**Calculated mean nearest-neighbour distance and layer spacing for sheets that contain tellurium**

The mean nearest-neighbour distance and layer spacing given below for 13 sheets that contain tellurium come from calculations with rev-vdW-DF2 in VASP.

| crystal | form | mean nearest-neighbour distance (Å) | layer spacing (Å) |
|---|---|---|---|
| Ge2TeSe | 3 layers | 2.6343 | 5.801 |
| GeSnTeS | 3 layers | 2.6626 | 5.962 |
| B2TeC | parallel, B over B | 1.8009 | 6.061 |
| Hf2TeSe2S | 2 layers | 2.6364 | 6.362 |
| GeTeSe | 3 layers | 2.7005 | 6.399 |
| FeTe | 3 layers | 2.5597 | 6.565 |
| WMoTe3Se | 3 layers | 2.6399 | 6.980 |
| HgPbTe2 | parallel, Te over Te | 2.9115 | 9.304 |
| In2Te3 | 3 layers | 2.9602 | 9.491 |
| ZnSiTe3 | 2 layers | 2.7316 | 9.806 |
| GeSb2Te2S2 | 2 layers | 2.8328 | 13.134 |
| Ge2Sb4Te5Se3 | 2 layers | 2.9111 | 13.645 |
| Sc2GeTe2Se2 | turned 180°, Se over Se | 2.7212 | 14.115 |

On the whole, crystals with a larger layer spacing also tend to have a larger mean nearest-neighbour distance, although the trend is not without exceptions. FeTe and GeSnTeS run against this tendency. Although the layer spacing of FeTe is larger, 6.565 Å as against 5.962 Å, its mean nearest-neighbour distance (2.5597 Å) is smaller than that of GeSnTeS (2.6626 Å). Sc2GeTe2Se2 and HgPbTe2 also go against the tendency: Sc2GeTe2Se2 has the larger layer spacing (14.115 Å against 9.304 Å), yet its mean nearest-neighbour distance is smaller than that of HgPbTe2 (2.7212 Å against 2.9115 Å).